A table of defect formation energy, maximum shift of a host atom and density of states near the Fermi level for nitrogen interstitials

Consider the 16 nitrogen interstitials in the table below, whose defect formation energy, maximum shift of a host atom and density of states near the Fermi level have been obtained from PBE calculations run in VASP.

| crystal | crystal structure | defect | defect formation energy (eV) | max. shift of a host atom (Å) | DOS within 0.4 eV of the Fermi level (states/eV per atom) |
|---|---|---|---|---|---|
| TaNbN2 | P-6m2 | N interstitial, cell of 33 atoms | 4.6 | 0.62 | 0.15 |
| TaC | rock salt | N interstitial, cell of 33 atoms | 4.1 | 0.26 | 0.29 |
| Zr3Ti2N5 | R-3m | N interstitial, cell of 41 atoms | 3.5 | 0.67 | 0.36 |
| ZrHfN2 | P4/mmm | N interstitial, cell of 33 atoms | 2.9 | 0.35 | 0.30 |
| Hf5CN4 | R-3m | N interstitial, cell of 31 atoms | 2.7 | 0.18 | 0.25 |
| Cu2Sb | P4/nmm | N interstitial, cell of 25 atoms | 2.7 | 0.29 | 0.33 |
| W2MoSi4Ge2 | Cm | N interstitial, cell of 28 atoms | 2.6 | 0.19 | 0.21 |
| HfTiCN | R3m | N interstitial, cell of 29 atoms | 2.5 | 0.22 | 0.27 |
| Cu2Ir | CdI2 type | N interstitial, −1.5% biaxial strain in the (0001) plane, cell of 28 atoms | 2.3 | 0.14 | 0.62 |
| Zn3Ni2Si | Fd-3m | N interstitial, cell of 25 atoms | 2.2 | 0.28 | 0.36 |
| ZnAg3 | Cmmm | N interstitial, cell of 33 atoms | 2.2 | 0.23 | 0.27 |
| LiPt | CsCl type | N interstitial, cell of 33 atoms | 2.0 | 0.36 | 0.38 |
| Ti3TaSi4 | Pmmm | N interstitial, cell of 33 atoms | 0.5 | 0.22 | 0.58 |
| Ti2CN | Pmm2 | N interstitial, cell of 33 atoms | −0.2 | 1.27 | 0.59 |
| Mg | hcp | N interstitial, cell of 37 atoms | −1.1 | 0.09 | 0.40 |
| Hf2S | P6_3/mmc | N interstitial, cell of 25 atoms | −3.4 | 0.10 | 0.39 |

Of all the crystals in the table, the N interstitial in TaNbN2 has the highest defect formation energy, 4.6 eV, and the N interstitial in Hf2S the lowest, −3.4 eV. As a rule, though not without exceptions, a higher density of states near the Fermi level goes together with a lower defect formation energy in this table. A case that runs against it is the N interstitial in Zr3Ti2N5, whose density of states near the Fermi level of 0.36 states/eV per atom exceeds the 0.27 states/eV per atom of the N interstitial in HfTiCN, while its defect formation energy of 3.5 eV is higher than the value for the N interstitial in HfTiCN, 2.5 eV.

All defects considered here are neutral, and their energies are given for atoms exchanged with the pure elements.